Table of density and formation energy: crystals of space group Ama2

This table holds density and formation energy of 10 crystals of space group Ama2, all worked out by calculation in VASP 6.6.1 with PBEsol.

```json
[
  {"crystal": "WMo", "density (g/cm³)": 14.704, "formation energy (eV/atom)": 0.088},
  {"crystal": "CoCuAg2", "density (g/cm³)": 10.072, "formation energy (eV/atom)": 0.297},
  {"crystal": "Ag2HgGeTe3Se", "density (g/cm³)": 6.602, "formation energy (eV/atom)": -0.076},
  {"crystal": "GaCd2AgO4", "density (g/cm³)": 6.532, "formation energy (eV/atom)": -1.081},
  {"crystal": "ZnCu2GeTe4", "density (g/cm³)": 6.042, "formation energy (eV/atom)": -0.099},
  {"crystal": "CdCu2SnSe4", "density (g/cm³)": 5.801, "formation energy (eV/atom)": -0.283},
  {"crystal": "Zn2GeSnAs4", "density (g/cm³)": 5.412, "formation energy (eV/atom)": -0.100},
  {"crystal": "Cd2SiSnAs4", "density (g/cm³)": 5.372, "formation energy (eV/atom)": -0.053},
  {"crystal": "Ga2SnO4", "density (g/cm³)": 5.166, "formation energy (eV/atom)": -1.737},
  {"crystal": "ScAl2InN4", "density (g/cm³)": 4.476, "formation energy (eV/atom)": -1.126}
]
```

Crystals with a higher density mostly have a higher formation energy as well. One exception: GaCd2AgO4 has a higher density than Cd2SiSnAs4, 6.532 g/cm³ against 5.372 g/cm³, but a lower formation energy, −1.081 eV/atom against −0.053 eV/atom. Of the crystals listed, WMo has the highest density (14.704 g/cm³). The lowest belongs to ScAl2InN4 (4.476 g/cm³).